For 11 crystals that contain magnesium I have computed the density and volume per atom with PBE, using CP2K 2026.2. The results are collected in the table below. The column of mean atomic masses stands apart from the others: its values follow from the composition alone.

| crystal | density (g/cm³) | mean atomic mass (u) | volume per atom (Å³) |
|---|---|---|---|
| Mg3Se2S (I-4m2) | 2.8 | 43.8 | 26.241 |
| Mg2As2O7 (C2/m) | 3.7 | 28.2 | 12.502 |
| MgZn2O3 (P-3m1) | 5.6 | 33.8 | 10.036 |
| MgZnGe2O6 (R3) | 5.3 | 33.1 | 10.411 |
| Li2Mg2CO (R3m) | 2.1 | 15.1 | 11.943 |
| MgSn3S4 (R-3m) | 4.4 | 63.6 | 23.746 |
| CaMgHfGe2 (Cmmm) | 6.0 | 77.6 | 21.362 |
| MgSiN2 (I-42d) | 3.1 | 20.1 | 10.895 |
| MgAl10In (C2/m) | 3.2 | 34.1 | 17.877 |
| Mg4ZrN4 (P-43m) | 3.3 | 27.2 | 13.661 |
| MgSc2Tl (Heusler) | 5.8 | 79.6 | 22.984 |

Of the crystals in the table, Mg3Se2S has the largest volume per atom, 26.241 Å³, and MgZn2O3 the smallest, 10.036 Å³. A larger volume per atom goes, in most cases, with a higher mean atomic mass. Consider Li2Mg2CO and MgZn2O3. The volume per atom is 11.943 Å³ for Li2Mg2CO and 10.036 Å³ for MgZn2O3, so Li2Mg2CO has the larger volume per atom. Its mean atomic mass, however, is lower: 15.1 u, as against 33.8 u. Averaged over the 4 crystals that contain oxygen, the volume per atom is 11.223 Å³. For the remaining crystals the mean is 19.538 Å³.

Whether all of these crystals can be synthesised is not something these calculations reveal, and some of them exist only on paper.